## Values of Young's modulus and minimum optical phonon frequency in crystals of space group Cmmm that contain oxygen

The table lists the Young's modulus and minimum optical phonon frequency of 9 crystals of space group Cmmm that contain oxygen, calculated with PET-OMAD-S in UPET.

| crystal | Young's modulus (GPa) | min. optical phonon at Γ (cm⁻¹) |
|---|---|---|
| Hf4C3O | 370 | 125.26 |
| Si3SnO8 | 398 | 170.48 |
| W2SeO9 | 277 | -289.51 |
| Si3GeO8 | 452 | 185.11 |
| Zr4C3O | 333 | 170.48 |
| V4C3O | 400 | 214.13 |
| ScWO4 | 247 | 135.17 |
| VGaO4 | 239 | -353.14 |
| SnSeO4 | 140 | -261.26 |

The minimum optical phonon frequency ranges from -353.14 cm⁻¹ for VGaO4 to 214.13 cm⁻¹ for V4C3O. A higher minimum optical phonon frequency tends to go with a higher Young's modulus, although not in every case. Take Zr4C3O and Hf4C3O. The minimum optical phonon frequency of Zr4C3O is higher, 170.48 cm⁻¹ against 125.26 cm⁻¹, but its Young's modulus, 333 GPa, is lower than that of Hf4C3O, 370 GPa. The 3 crystals that contain carbon have a mean minimum optical phonon frequency of 169.96 cm⁻¹. For the others, the mean is -68.86 cm⁻¹.

Imaginary phonon frequencies are listed as negative values in the table. Their presence shows that the structure is not stable in this form.